## Density, elastic constant C44 and longitudinal speed of sound for crystals that contain calcium

The table below lists the density, elastic constant C44 and longitudinal speed of sound of 16 crystals that contain calcium, calculated with MACE-MPA-0 in MACE.

| crystal | structure | density (g/cm³) | C44 (GPa) | longitudinal speed of sound (km/s) |
|---|---|---|---|---|
| Ca2TiSnO6 | P4/mmm | 4.514 | 82 | 8.0 |
| CaLaAlO4 | I4mm | 5.209 | 100 | 7.3 |
| CaSnO3 | cubic perovskite | 5.102 | 71 | 7.1 |
| CaHfO3 | cubic perovskite | 6.409 | 65 | 6.7 |
| CaSeO4 | P6_222 | 2.946 | 26 | 5.7 |
| CaZn3O4 | I-42m | 4.581 | 44 | 5.7 |
| Ca2LaIrO6 | R-3 | 5.863 | 44 | 5.6 |
| Sr3CaPtO6 | R-3c | 6.085 | 52 | 5.2 |
| CaRu2AsP | I4mm | 6.667 | 29 | 4.9 |
| CaTeO4 | P6_222 | 3.373 | 7 | 4.7 |
| Ca4SnAs | I4mm | 3.232 | 23 | 4.5 |
| CaZrSb2 | R-3m | 5.504 | 43 | 4.1 |
| CaLu2S4 | spinel | 4.771 | 23 | 4.1 |
| Ca3BiAs2P | P-6m2 | 3.375 | 12 | 3.9 |
| CaZnTeSe | P3m1 | 3.898 | 4 | 3.4 |
| CaSn3 | Cu3Au type | 6.049 | 22 | 3.3 |

Of the crystals listed, CaLaAlO4 has the highest elastic constant C44, at 100 GPa, while CaZnTeSe has the lowest, at 4 GPa. As a rule, though not without exceptions, a higher longitudinal speed of sound goes together with a higher elastic constant C44 in this table. One departure from the trend: CaSeO4 has a higher longitudinal speed of sound than Sr3CaPtO6 (5.7 km/s versus 5.2 km/s), while its elastic constant C44 is lower (26 GPa versus 52 GPa).